# Transverse speed of sound, elastic constant C13 and volume per atom calculated for crystals of space group P6_3/mmc

The 9 crystals of space group P6_3/mmc in the table below were treated with r2SCAN in GPAW, and their calculated transverse speed of sound, elastic constant C13 and volume per atom are listed.

| crystal | transverse speed of sound (km/s) | C13 (GPa) | volume per atom (Å³) |
|---|---|---|---|
| NaAuTe | 1.3 | 11.2 | 26.68 |
| NaCuAs | 2.2 | 17.6 | 20.29 |
| Na3Sb | 2.3 | 4.2 | 29.14 |
| RbLiS | 2.7 | 14.2 | 25.19 |
| KLiS | 3.4 | 15.3 | 22.74 |
| NaBeAs | 3.4 | 9.9 | 18.76 |
| NaLiS | 3.6 | 19.5 | 17.70 |
| Al | 3.7 | 63.3 | 15.99 |
| Si | 5.4 | 35.6 | 20.22 |

At 63.3 GPa, the elastic constant C13 of Al is the highest in the set. The lowest value, 4.2 GPa, belongs to Na3Sb. Broadly speaking, the volume per atom and the elastic constant C13 move in opposite directions: where the former is larger, the latter is usually lower. The comparison of KLiS with NaBeAs runs counter to this trend. Although KLiS has the larger volume per atom of the two (22.74 Å³ against 18.76 Å³), its elastic constant C13 is higher (15.3 GPa against 9.9 GPa). In the series NaLiS 19.5 GPa, KLiS 15.3 GPa, RbLiS 14.2 GPa, in which a single element is replaced by the next one down its group, the elastic constant C13 decreases at each step. The 5 crystals that contain sodium have a mean elastic constant C13 of 12.5 GPa, compared with 32.1 GPa for the remainder.